Strontium vacancies: defect formation energy and outward shift of the neighbours

GPAW calculations at the PBE level gave the defect formation energy and outward shift of the neighbours of 8 strontium vacancies shown in the table.

```
crystal    crystal structure                        defect  defect formation energy (eV)  mean outward shift of neighbours (Å)
SrGe2              CdI2 type  Sr vacancy, cell of 26 atoms                           2.5                                 -0.02
SrLi4               P6_3/mmc  Sr vacancy, cell of 29 atoms                           1.4                                  0.00
SrI2                    Pnma  Sr vacancy, cell of 23 atoms                           6.9                                  0.04
SrGa2H2                P-3m1  Sr vacancy, cell of 29 atoms                           3.3                                  0.06
SrCaBr4                 R-3m  Sr vacancy, cell of 23 atoms                           8.0                                  0.11
SrS                rock salt  Sr vacancy, cell of 31 atoms                           2.9                                  0.11
Sr2ZrSnO6               I4/m  Sr vacancy, cell of 29 atoms                           8.7                                  0.13
BaSrF4                Pmn2_1  Sr vacancy, cell of 23 atoms                          12.6                                  0.24
```

A larger outward shift of the neighbours usually goes together with a higher defect formation energy in this table. One exception is the Sr vacancy in SrS. Its outward shift of the neighbours is larger than that of the Sr vacancy in SrI2 (0.11 Å against 0.04 Å), but its defect formation energy, 2.9 eV, is lower than that of the Sr vacancy in SrI2, 6.9 eV. The defect energies refer to neutral defects, with atoms exchanged with the pure elements.